# Computed mean nearest-neighbour distance and work function for films that contain yttrium

Each row is one of 10 films that contain yttrium, and the columns give its mean nearest-neighbour distance and work function as calculated with PBE using VASP 6.6.1.

```
crystal,crystal structure,film,mean nearest-neighbour distance (Å),work function (eV)
Y3Al2(100),P4_2/mnm,4.1 Å,2.9655,3.2
Na3Y3InTl2Ag3(110),–,"8 Å, Tl at the surface",3.1143,3.4
LiYAlSi2(100),Imm2,4.0 Å,2.5643,3.4
YMgTl(10-10),P-62m,19.6 Å,3.0301,3.4
LaY3P4(100),I4/mmm,5.8 Å,2.7792,3.7
YAlSi(110),Cmcm,7.5 Å,2.6942,3.9
YGa2(11-20),P6/mmm,8.5 Å,2.7182,4.3
YPt2Si2(100),P4/nmm,4.2 Å,2.4906,4.3
YB6(111),Pm-3m,7.1 Å,1.7972,4.7
YSc2In2N5(100),C2/m,4.7 Å,2.1561,5.0
```

Among these crystals, Y3Al2(100) has the smallest work function (3.2 eV) and YSc2In2N5(100) the largest (5.0 eV). In most cases a crystal with a larger work function than another has a smaller mean nearest-neighbour distance. Y3Al2(100) and Na3Y3InTl2Ag3(110) break the rule: Na3Y3InTl2Ag3(110) has a larger work function (3.4 eV against 3.2 eV) and still a larger mean nearest-neighbour distance (3.1143 Å against 2.9655 Å). LaY3P4(100) is another exception: its work function is larger than that of LiYAlSi2(100) (3.7 eV against 3.4 eV), yet its mean nearest-neighbour distance is larger (2.7792 Å against 2.5643 Å). The 3 crystals that contain aluminium have a mean work function of 3.5 eV, the others one of 4.1 eV.